# Table of surface energy, band gap and electron affinity for films with (11-20) faces that contain sulfur

This table holds surface energy, band gap and electron affinity for 10 films with (11-20) faces that contain sulfur. The values come from PBE calculations run in SIESTA 5.4.2.

```json
[
  {"crystal": "MgZn4S5(11-20)", "crystal structure": "R3m", "film": "3.9 Å", "surface energy (J/m²)": 0.428, "band gap (eV)": 3.5, "electron affinity (eV)": 2.8},
  {"crystal": "MgZn2CdS4(11-20)", "crystal structure": "P3m1", "film": "9.9 Å", "surface energy (J/m²)": 0.430, "band gap (eV)": 2.5, "electron affinity (eV)": 3.5},
  {"crystal": "Zn2SeS(11-20)", "crystal structure": "R3m", "film": "7.9 Å", "surface energy (J/m²)": 0.394, "band gap (eV)": 2.3, "electron affinity (eV)": 3.7},
  {"crystal": "CdS(11-20)", "crystal structure": "wurtzite", "film": "6.3 Å", "surface energy (J/m²)": 0.402, "band gap (eV)": 2.2, "electron affinity (eV)": 3.8},
  {"crystal": "KScTeS(11-20)", "crystal structure": "R3m", "film": "4.1 Å", "surface energy (J/m²)": 0.252, "band gap (eV)": 2.1, "electron affinity (eV)": 2.7},
  {"crystal": "CdZnS2(11-20)", "crystal structure": "R3m", "film": "11.8 Å", "surface energy (J/m²)": 0.404, "band gap (eV)": 2.0, "electron affinity (eV)": 4.0},
  {"crystal": "Zn3Cd2Te2S3(11-20)", "crystal structure": "R3m", "film": "6.3 Å", "surface energy (J/m²)": 0.239, "band gap (eV)": 1.9, "electron affinity (eV)": 3.6},
  {"crystal": "InCuSeS(11-20)", "crystal structure": "R3m", "film": "4.0 Å", "surface energy (J/m²)": 0.268, "band gap (eV)": 1.5, "electron affinity (eV)": 3.9},
  {"crystal": "ZnHg2SeS2(11-20)", "crystal structure": "P3m1", "film": "8.3 Å", "surface energy (J/m²)": 0.224, "band gap (eV)": 1.3, "electron affinity (eV)": 4.2},
  {"crystal": "Pb2SeS(11-20)", "crystal structure": "R-3m", "film": "8.6 Å", "surface energy (J/m²)": 0.333, "band gap (eV)": 1.3, "electron affinity (eV)": 3.3}
]
```

For the surface energy, the two ends of the table are ZnHg2SeS2(11-20) at 0.224 J/m² and MgZn2CdS4(11-20) at 0.430 J/m². There is a tendency for the band gap to be larger in crystals whose surface energy is higher. Pb2SeS(11-20) and Zn3Cd2Te2S3(11-20) go against this. The surface energy is 0.333 J/m² for Pb2SeS(11-20) and 0.239 J/m² for Zn3Cd2Te2S3(11-20), while the band gap is 1.3 eV for Pb2SeS(11-20) and 1.9 eV for Zn3Cd2Te2S3(11-20), so Pb2SeS(11-20) has the smaller band gap despite its higher surface energy. Compare MgZn4S5(11-20) and MgZn2CdS4(11-20). Their surface energies are nearly equal (0.428 J/m² against 0.430 J/m²), yet the band gap of MgZn4S5(11-20) is 3.5 eV and that of MgZn2CdS4(11-20) is 2.5 eV.